# The mean nearest-neighbour distance and density of crystals of space group Cmmm

In this example, MACE 0.3.16 and MACE-MPA-0+D3(BJ) were used to calculate the mean nearest-neighbour distance and density for 8 crystals of space group Cmmm, and the results are collected in the table below.

```
crystal	mean nearest-neighbour distance (Å)	density (g/cm³)
ScNbO4	2.02	4.62
Ba2SrHf3O9	2.25	8.00
NbPO4	1.81	5.17
VInO4	1.93	5.51
TaAlO4	1.94	7.21
HfSiO4	1.84	7.46
Cs3I2Br	3.81	4.51
TiSnO4	1.99	5.58
```

Looking down the column, Cs3I2Br has the largest mean nearest-neighbour distance in the table (3.81 Å), while NbPO4 has the smallest (1.81 Å). Within this table, knowing the density of a crystal does not help to predict its mean nearest-neighbour distance in any clear way.